Below are the band gaps of 6 crystals of space group Imm2 that contain nitrogen. They were calculated, not measured. The method was WC, and the program was FLEUR. Structures were not relaxed in this step. They had been relaxed beforehand with PBE. The mean atomic mass is not a result of the calculations. It follows from the formula.

| crystal | mean atomic mass (u) | band gap (eV) |
|---|---|---|
| Sc3AlGaN5 | 30 | 0.81 |
| Zr3HfC2N2 | 63 | 0.00 |
| ZrHfNbN3 | 67 | 0.00 |
| YScAlN3 | 34 | 0.53 |
| ScAlInN3 | 38 | 1.84 |
| Ta4Mo2SiCN4 | 84 | 0.00 |

Crystals with a higher mean atomic mass mostly have a smaller band gap. ScAlInN3 and Sc3AlGaN5 go against this tendency. ScAlInN3 has the higher mean atomic mass, 38 u against 30 u. Yet its band gap is larger, 1.84 eV against 0.81 eV.

WC usually gives band gaps below the measured values.